Table of Debye temperature, volume per atom and shear modulus for crystals of space group Pmm2

The table lists the Debye temperature, volume per atom and shear modulus of 9 crystals of space group Pmm2, calculated with PET-OMAD-S in UPET 0.3.1.

\begin{tabular}{lrrr}
\hline
crystal & elastic Debye temperature (K) & volume per atom (Å³) & shear modulus (GPa) \\
\hline
CdHgTeS & 150.3 & 29.49 & 12.7 \\
Ca3SbAs & 197.7 & 35.14 & 11.3 \\
BeCdTeSe & 238.8 & 24.76 & 24.0 \\
GaCu6Pb & 260.9 & 13.45 & 34.9 \\
Al4Sb3P & 305.0 & 26.62 & 29.7 \\
ZrNbSiGe & 325.6 & 17.18 & 43.4 \\
PtIrW2 & 369.9 & 14.88 & 158.0 \\
Nb2WMoAs4 & 403.2 & 16.42 & 92.5 \\
Si11Ge & 528.9 & 20.23 & 49.5 \\
\hline
\end{tabular}

- The volume per atom was largest for Ca3SbAs (35.14 Å³) and smallest for GaCu6Pb (13.45 Å³).
- When the crystals were compared pairwise, the one with the higher shear modulus usually had the smaller volume per atom.
- An exception was Nb2WMoAs4, whose shear modulus of 92.5 GPa exceeded the 34.9 GPa of GaCu6Pb, while its volume per atom of 16.42 Å³ was larger than the 13.45 Å³ of GaCu6Pb.

These results do not indicate whether every crystal can be made. Some of the structures exist only as theoretical proposals.